**Calculated band gap and mean nearest-neighbour distance for crystals of space group P-1**

The table gives calculated band gap and mean nearest-neighbour distance for 11 crystals of space group P-1. The calculations were done in VASP at the HSE06+D3 level. Unlike the other columns, the mean atomic mass is taken from the formula and not from the calculations.

\begin{tabular}{lrrr}
\hline
crystal & band gap (eV) & mean atomic mass (u) & mean nearest-neighbour distance (Å) \\
\hline
Bi4Sb2Te3Se4S2 & 1.281 & 122.82 & 2.7824 \\
NbS3 & 1.170 & 47.27 & 2.2293 \\
H2C9S2I2N2 & 2.194 & 26.83 & 1.4088 \\
HC4IN & 2.025 & 27.14 & 1.3684 \\
PTeH2C8F3 & 1.712 & 20.91 & 1.3605 \\
TeH2C10O2F4 & 3.658 & 18.83 & 1.3249 \\
H2C8SNF3 & 3.107 & 13.41 & 1.2969 \\
H3C4S2NO & 1.993 & 13.20 & 1.2918 \\
H5C9SClO & 2.067 & 11.57 & 1.2637 \\
ZnH14C14N2Cl2O & 2.840 & 10.66 & 1.2332 \\
H11C16N3 & 2.605 & 8.18 & 1.1585 \\
\hline
\end{tabular}

Most of the time, the crystals whose mean nearest-neighbour distance is larger are also the ones whose mean atomic mass is higher. One case that goes against this is H2C9S2I2N2 compared with HC4IN. With a mean nearest-neighbour distance of 1.4088 Å against 1.3684 Å, H2C9S2I2N2 has the larger mean nearest-neighbour distance, but its mean atomic mass of 26.83 u is lower than the 27.14 u of HC4IN. Bi4Sb2Te3Se4S2 comes out with the largest mean nearest-neighbour distance in the table, 2.7824 Å, while H11C16N3 has the smallest, 1.1585 Å.